## Table of point defects in crystals that contain cadmium with computed maximum shift of a host atom and outward shift of the neighbours

Here we have 6 point defects in crystals that contain cadmium. Their maximum shift of a host atom and outward shift of the neighbours were computed with r2SCAN, using the unnamed plane-wave code.

\begin{tabular}{lrrrr}
\hline
crystal & crystal structure & defect & max. shift of a host atom (Å) & mean outward shift of neighbours (Å) \\
\hline
MnCdSe2 & Cm & Mn vacancy, cell of 31 atoms & 0.2 & 0.0 \\
Mg3Cd3Te2S4 & Pm & Mg vacancy (site 1 of 3), cell of 23 atoms & 0.5 & 0.0 \\
ZnCd3HgSe5 & Cm & Zn vacancy, cell of 39 atoms & 0.4 & -0.1 \\
Zn2Cd2SeS3 & R3m & Cd vacancy (site 1 of 2), cell of 31 atoms & 0.1 & -0.1 \\
MgCd2Hg3S6 & Cm & Hg vacancy (site 1 of 2), cell of 35 atoms & 0.2 & -0.1 \\
Cd6TeSe2S3 & Cm & Se vacancy (site 1 of 2), cell of 35 atoms & 0.7 & -0.3 \\
\hline
\end{tabular}

In this table, the outward shift of the neighbours and the maximum shift of a host atom show no clear relation to each other. For the maximum shift of a host atom, the extremes are the Se vacancy in Cd6TeSe2S3 (0.7 Å) and the Cd vacancy in Zn2Cd2SeS3 (0.1 Å).